### The band gaps of crystals of space group P4/mmm from calculation

The following table reports calculated values of the band gaps for 10 crystals of space group P4/mmm, obtained at the TPSS level in VASP. The crystal structures used here had previously been relaxed with PBEsol. The column of mean atomic masses derives from the formulas and not from the calculations.

```
crystal    mean atomic mass (u)  band gap (eV)
MgSn2PbO6                  56.5            2.0
K2PdBr4                    72.0            1.4
Mn2FePd                    68.0            0.0
ZrHfN2                     74.4            0.0
Al4NiCuW2                  74.7            0.0
Ba2ZrHfO6                  64.0            3.5
CoW                       121.4            0.0
SrSn2PbO6                  62.8            1.7
CaSn2PbO6                  58.1            1.9
InCuPb2                   148.2            0.0
```

Descending a group in the series MgSn2PbO6 2.0 eV, CaSn2PbO6 1.9 eV, SrSn2PbO6 1.7 eV, with all other elements fixed, one finds the band gap decreasing steadily. In most of these crystals a higher mean atomic mass is matched by a smaller band gap, although this holds as a tendency rather than a rule. A counterexample is provided by Ba2ZrHfO6, whose mean atomic mass is higher than that of CaSn2PbO6 (64.0 u against 58.1 u) while its band gap is larger (3.5 eV against 1.9 eV). Those 4 crystals in the table that contain oxygen show a mean band gap of 2.3 eV, the rest one of 0.2 eV.